The table below lists the formation energy, density and lattice parameter a of 8 crystals of space group P31m, all calculated with LAK in VASP.

| crystal | formation energy (eV/atom) | density (g/cm³) | a (Å) |
|---|---|---|---|
| Li3Al2GaO6 | −2.53 | 3.24 | 5.35 |
| Al6AsN5 | −1.24 | 3.53 | 5.66 |
| Al2GaB3N6 | −0.88 | 3.92 | 4.99 |
| ScAl2Ga3N6 | −1.17 | 4.62 | 5.63 |
| Y3Al2InN6 | −1.26 | 4.70 | 6.18 |
| Li2Al3AgTe6 | −0.47 | 4.81 | 7.15 |
| ScAl2In3N6 | −0.85 | 5.25 | 5.92 |
| In6AsN5 | −0.15 | 6.42 | 6.44 |

There is a general tendency for the formation energy to be higher in crystals whose density is higher. Exceptions exist. Take Y3Al2InN6: its density, 4.70 g/cm³, is higher than that of Al2GaB3N6, 3.92 g/cm³. Yet its formation energy, −1.26 eV/atom, is lower than that of Al2GaB3N6, −0.88 eV/atom. The highest formation energy in the table belongs to In6AsN5 (−0.15 eV/atom). The lowest formation energy belongs to Li3Al2GaO6 (−2.53 eV/atom). Splitting the table, the 3 entries that contain gallium come out at a mean formation energy of −1.53 eV/atom, compared with −0.79 eV/atom for the remainder.